Logged here are 8 films with (001) faces that contain oxygen with their minimum direct gap and electron affinity, computed at the HSE06@PBE level using GPAW. The geometries used here come from an earlier relaxation with PBEsol.

| crystal | crystal structure | film | minimum direct gap (eV) | electron affinity (eV) |
|---|---|---|---|---|
| MgGeO3(001) | C2/c | 10.2 Å | 4.47 | 3.28 |
| ZnO(001) | rock salt | 14.9 Å | 3.79 | 3.96 |
| ZrO2(001) | I4_1/amd | 8.0 Å | 5.41 | 1.88 |
| Ba2ZrO4(001) | I4/mmm | 20.2 Å | 4.34 | 0.82 |
| GeO2(001) | rutile | 11.6 Å | 2.43 | 5.90 |
| SnSO(001) | P2_13 | 5.7 Å | 1.45 | 5.32 |
| HfO2(001) | P4_2/mnm | 9.6 Å | 5.60 | 1.70 |
| In2O3(001) | C2/c | 5.3 Å | 3.09 | 5.04 |

Where the minimum direct gap is larger, the electron affinity is mostly smaller, though not in every case. Compare ZrO2(001) and Ba2ZrO4(001). Although ZrO2(001) has the larger minimum direct gap (5.41 eV, with 4.34 eV for Ba2ZrO4(001)), its electron affinity is larger, at 1.88 eV against 0.82 eV. The largest electron affinity in the table belongs to GeO2(001) (5.90 eV), and the smallest to Ba2ZrO4(001) (0.82 eV).